All values in this table were calculated with PBEsol, using GPAW. It covers the volume per atom, formation energy, minimum direct gap and effective electron mass of 6 crystals of space group R3m.

| crystal | volume per atom (Å³) | formation energy (eV/atom) | minimum direct gap (eV) | electron mass (mₑ) |
|---|---|---|---|---|
| MgZnSe2 | 24.2 | −0.922 | 1.57 | 0.13 |
| LiAsSe2 | 20.6 | −0.516 | 1.20 | 0.16 |
| VTlC2 | 14.2 | 0.987 | 0.74 | 0.21 |
| ZrSnPb2O6 | 14.1 | −2.024 | 2.92 | 0.34 |
| TiSnPb2O6 | 13.0 | −1.907 | 2.65 | 0.85 |
| Zr2Co2SbP | 16.6 | −0.913 | 1.07 | 2.11 |

The volume per atom was largest for MgZnSe2 (24.2 Å³) and smallest for TiSnPb2O6 (13.0 Å³). Crystals with a larger volume per atom generally had a smaller effective electron mass. Zr2Co2SbP and ZrSnPb2O6 went against this trend. Zr2Co2SbP had the larger volume per atom of the two (16.6 Å³ against 14.1 Å³), yet its effective electron mass was larger: 2.11 mₑ against 0.34 mₑ.